### A survey of volume per atom, band gap and formation energy in crystals of space group Cm that contain oxygen

What follows is a table of 7 crystals of space group Cm that contain oxygen, each given with its volume per atom, band gap and formation energy. None of these figures was measured: they come from calculations with PBE, carried out in VASP 6.6.1.

| crystal | volume per atom (Å³) | band gap (eV) | formation energy (eV/atom) |
|---|---|---|---|
| ZrGe3O8 | 12.2 | 1.9 | −1.94 |
| LaY2AlO6 | 14.1 | 2.9 | −3.24 |
| CdCu2O3 | 13.0 | 0.0 | −0.56 |
| MgSiO3 | 10.7 | 1.3 | −2.49 |
| Cd2CuGeO4 | 14.7 | 0.0 | −0.85 |
| CaZrO3 | 13.4 | 3.1 | −3.22 |
| Mn2BiSbO6 | 13.1 | 0.0 | −1.43 |

The table points to an inverse tendency: the formation energy mostly declines as the band gap grows. The trend fails for ZrGe3O8 against MgSiO3: ZrGe3O8 leads in band gap (1.9 eV against 1.3 eV), but its formation energy is higher (−1.94 eV/atom against −2.49 eV/atom).